Below are the surface energy and mean nearest-neighbour distance for 8 films with (100) faces. All values come from PBEsol calculations that I ran in the unnamed plane-wave code.

| crystal | crystal structure | film | surface energy (J/m²) | mean nearest-neighbour distance (Å) |
|---|---|---|---|---|
| Ag3PSe4(100) | Pmn2_1 | 15.7 Å | 0.289 | 2.36 |
| Ag8Au(100) | I4/mmm | 8.6 Å | 1.194 | 2.80 |
| SrBiClO2(100) | Cmcm | 11.4 Å | 0.926 | 2.36 |
| YAl4N5(100) | C2/m | 8.7 Å | 2.502 | 1.97 |
| Na3LiAgBr2Cl3(100) | Imm2 | 6.0 Å | 0.347 | 2.66 |
| RhP2(100) | P2_1/c | 15.8 Å | 1.276 | 2.23 |
| TiMoN(100) | Imma | 4.1 Å | 2.215 | 2.01 |
| CaFe2P2(100) | I4/mmm | 5.7 Å | 2.111 | 2.32 |

I find the highest surface energy for YAl4N5(100), 2.502 J/m², and the lowest surface energy for Ag3PSe4(100), 0.289 J/m². Sorting the table by surface energy puts most crystals in roughly the reverse order by mean nearest-neighbour distance, so a higher surface energy usually means a smaller mean nearest-neighbour distance. An example against the trend: Ag8Au(100) has a higher surface energy than Ag3PSe4(100), 1.194 J/m² compared with 0.289 J/m², and still a larger mean nearest-neighbour distance, 2.80 Å compared with 2.36 Å.